### Calculated volume per atom and c-axis phonon-limited resistivity at 300 K of crystals of space group R-3m

This table lists 8 crystals of space group R-3m with their volume per atom and c-axis phonon-limited resistivity at 300 K. All values were calculated with PBEsol in the unnamed code.

```
crystal,volume per atom (Å³),c-axis phonon-limited resistivity at 300 K (μΩ cm)
Sc2AsTe,22.082,42.27
Zr2AlN,16.103,28.32
Sc2GeSe,20.056,25.82
Hf2AlN,15.485,22.96
Ti2AlN,12.979,20.78
Li5Sn2,17.560,17.04
InAg2,18.724,6.69
Nb2Mo3,16.120,5.38
```

In this table, c-axis phonon-limited resistivity at 300 K and volume per atom show no clear relation. The c-axis phonon-limited resistivity at 300 K shows no steady trend down the group: Ti2AlN 20.78 μΩ cm, Zr2AlN 28.32 μΩ cm, Hf2AlN 22.96 μΩ cm. At the top end of the c-axis phonon-limited resistivity at 300 K range stands Sc2AsTe with 42.27 μΩ cm. The bottom end is Nb2Mo3 with 5.38 μΩ cm.